# Calculated substitution energy and change in volume per atom for point defects in crystals that contain niobium

For 7 point defects in crystals that contain niobium, substitution energy and change in volume per atom were computed with PBEsol, using the unnamed code, and are collected below.

| crystal | crystal structure | defect | substitution energy (eV) | change in volume (%) |
|---|---|---|---|---|
| Nb3Te | Pm-3n | P-doped, cell of 32 atoms | −0.942 | −1.484 |
| Ta2Nb4C3 | Cm | W-doped, cell of 27 atoms | 0.479 | −0.706 |
| Nb | bcc | Pd-doped, cell of 32 atoms | −0.757 | −0.682 |
| TaNb3Al12 | P2/m | Ga-doped, cell of 32 atoms | 0.000 | −0.025 |
| Ba2NbGaO6 | P4/mmm | N-doped, cell of 40 atoms | 5.165 | 0.323 |
| NbN | NiAs type | Pt-doped, cell of 36 atoms | 5.232 | 0.744 |
| Nb2C | CdI2 type | Si-doped, cell of 27 atoms | 3.003 | 3.006 |

At the top of the range sits Si-doped Nb2C, with a change in volume per atom of 3.006 %. P-doped Nb3Te is at the bottom with −1.484 %. Set side by side, change in volume per atom and substitution energy mostly move in the same direction, a larger change in volume per atom going with a higher substitution energy. Not every pair follows the tendency. The change in volume per atom of Pd-doped Nb is larger than that of W-doped Ta2Nb4C3 (−0.682 % versus −0.706 %), while its substitution energy of −0.757 eV is lower than the 0.479 eV of W-doped Ta2Nb4C3. Defect energies are for neutral defects, with atoms exchanged with the pure elements.